Calculations with PBE in VASP provided the volume per atom and effective electron mass of 17 crystals of space group C2/m, which are summarized in the table below. As PBE usually yields slightly larger volumes than measured, the resulting densities are slightly lower than measured ones.

```
crystal       volume per atom (Å³)  electron mass (mₑ)
In4GeO8                       14.1                0.21
Mg6ZnCdSe8                    21.1                0.23
Y4AlN5                        13.6                0.24
Ga4GeO8                       11.4                0.25
Zn2Al2GaInO8                  10.9                0.26
Mg2ZnO3                        9.8                0.29
YScAlN3                       11.7                0.30
Lu4ZrSe4O4                    19.0                0.30
Ca2SnPbO6                     13.8                0.41
Li2AlGaO4                      8.7                0.46
Sr4MgZnB4O12                  11.8                0.50
Li2Al3CuO6                     9.3                0.53
ScIn2Cu3O6                    13.9                0.54
Pb2SO5                        16.6                0.59
Y4NbBi2SbO14                  14.1                0.71
LaScCu2O4                     15.7                0.73
V2Cu2O7                       15.6                1.54
```

No clear connection between the volume per atom and the effective electron mass can be seen in these data. LaScCu2O4 and V2Cu2O7 have nearly the same volume per atom (15.7 Å³ and 15.6 Å³), but their effective electron mass differs clearly: 0.73 mₑ against 1.54 mₑ.